# Films that contain zinc: minimum direct gap and electron affinity

We start with a table of 11 films that contain zinc. Its columns show the minimum direct gap and electron affinity, each calculated with GPAW at the PBE level. The crystal structures used here had already been relaxed with PBEsol, which is a different method.

\begin{tabular}{lrrrr}
\hline
crystal & crystal structure & film & minimum direct gap (eV) & electron affinity (eV) \\
\hline
Zn2PI(11-20) & R3m & 4.0 Å & 2.86 & 3.182 \\
Mg2Zn2Te3S(010) & Cm & 8.5 Å & 2.30 & 3.339 \\
MgZnSe2(11-20) & P3m1 & 6.1 Å & 2.54 & 3.399 \\
MgZnO2(001) & – & 8 Å, Zn at the surface & 2.68 & 3.601 \\
ZnSnTeSe(11-20) & R3m & 10.2 Å & 1.10 & 3.737 \\
HgZnTe2(11-20) & R3m & 8.9 Å & 1.19 & 3.816 \\
Zn5Si5Te2C5S3(11-20) & – & 8 Å, Te at the surface & 0.66 & 3.833 \\
ZnSe(110) & zinc blende & 13.9 Å & 1.78 & 3.852 \\
Zn3W3Se4O8(001) & – & 7 Å, Se at the surface & 0.66 & 4.397 \\
Zn3CdO4(010) & Cm & 8.3 Å & 1.03 & 4.886 \\
ZnWO4(001) & – & 7 Å, O at the surface & 2.23 & 5.382 \\
\hline
\end{tabular}

There is a tendency here: the larger the minimum direct gap, the smaller the electron affinity. It does not hold for every pair. Compare ZnWO4(001) with Zn5Si5Te2C5S3(11-20). Although ZnWO4(001) has the larger minimum direct gap of the two (2.23 eV and 0.66 eV), its electron affinity of 5.382 eV is larger than the 3.833 eV of Zn5Si5Te2C5S3(11-20). The same thing happens with MgZnO2(001) and Mg2Zn2Te3S(010). Although MgZnO2(001) has a larger minimum direct gap than Mg2Zn2Te3S(010) (2.68 eV versus 2.30 eV), its electron affinity is larger (3.601 eV versus 3.339 eV). Averaged over the 4 crystals that contain oxygen, the electron affinity is 4.566 eV, compared with 3.594 eV for the remaining crystals. Of the crystals in the table, ZnWO4(001) has the largest electron affinity, at 5.382 eV, and Zn2PI(11-20) has the smallest, at 3.182 eV.